In the following table, 10 crystals that contain aluminium are compared by their volume per atom, density and minimum optical phonon frequency. These values come from calculations with MACE-MPA-0 in MACE 0.3.16.

```
crystal       structure  volume per atom (Å³)  density (g/cm³)  min. optical phonon at Γ (cm⁻¹)
ZnAl2O4            Pnma                  9.62             4.52                           -81.71
Al4WC5             R-3m                 10.02             5.83                           -75.75
TaNbAl2O8          Immm                 10.66             5.92                           -77.15
Sc2Al3BN6          P3m1                 11.16             3.30                           -57.86
Ti2AlAgO6        P4/mmm                 11.28             4.81                          -329.92
LuZr2AlO7          Imma                 12.43             6.03                          -353.13
NbAl2Ru3         P4/mmm                 14.54             8.57                           106.34
TaAlAgRu          F-43m                 15.81            10.95                           105.48
AlGa2InBi3As         Cm                 31.87             6.40                            33.26
AlGaBi2              Cm                 32.98             6.48                            33.81
```

On the whole, the density tends to be higher where the minimum optical phonon frequency is higher. Sc2Al3BN6 and LuZr2AlO7 go against this tendency. Sc2Al3BN6 has the higher minimum optical phonon frequency of the two (-57.86 cm⁻¹ against -353.13 cm⁻¹), but its density (3.30 g/cm³) is lower than that of LuZr2AlO7 (6.03 g/cm³). Taking only the 4 crystals that contain oxygen, the mean minimum optical phonon frequency comes out as -210.48 cm⁻¹, compared with 24.21 cm⁻¹ for the remaining ones. When a phonon frequency in this table is negative, it is really an imaginary frequency. This means the structure, as it is arranged here, is not stable.